In this example we consider 10 point defects in crystals that contain nitrogen. For each of them the density of states near the Fermi level and defect formation energy were calculated at the PBEsol level using CP2K, and the results are collected in the following table.

| crystal | crystal structure | defect | DOS within 0.4 eV of the Fermi level (states/eV per atom) | defect formation energy (eV) |
|---|---|---|---|---|
| NbMoN2 | P-6m2 | Mo vacancy, cell of 35 atoms | 0.224 | 0.04 |
| ZrHfCN | R3m | N vacancy, cell of 27 atoms | 0.229 | 3.42 |
| HfNbCN | P-6m2 | Hf vacancy, cell of 31 atoms | 0.254 | 5.52 |
| HfN | NiAs type | N vacancy, cell of 35 atoms | 0.256 | 4.03 |
| ZrHfN2 | P-6m2 | Hf vacancy, −1.2% biaxial strain in the (0001) plane, cell of 35 atoms | 0.265 | 4.52 |
| TaNb2N3 | P-6m2 | Ta vacancy, cell of 23 atoms | 0.272 | 4.21 |
| Ta2Nb3WC3N3 | P31m | N interstitial, cell of 37 atoms | 0.309 | 3.14 |
| Zr3HfN4 | C2/m | N vacancy (next to 2 Hf and 4 Zr), cell of 31 atoms | 0.316 | 3.71 |
| Hf2TiNbN4 | Pmmm | O interstitial, cell of 33 atoms | 0.353 | 0.18 |
| ZrNbN2 | P-6m2 | Nb-on-Zr antisite, cell of 36 atoms | 0.353 | 1.05 |

We find no clear connection between density of states near the Fermi level and defect formation energy among these crystals. Among these crystals, the defect formation energy is highest for the Hf vacancy in HfNbCN and lowest for the Mo vacancy in NbMoN2, with values of 5.52 eV and 0.04 eV respectively. Each defect is neutral, and its energy is taken relative to the pure elements, with which atoms are exchanged.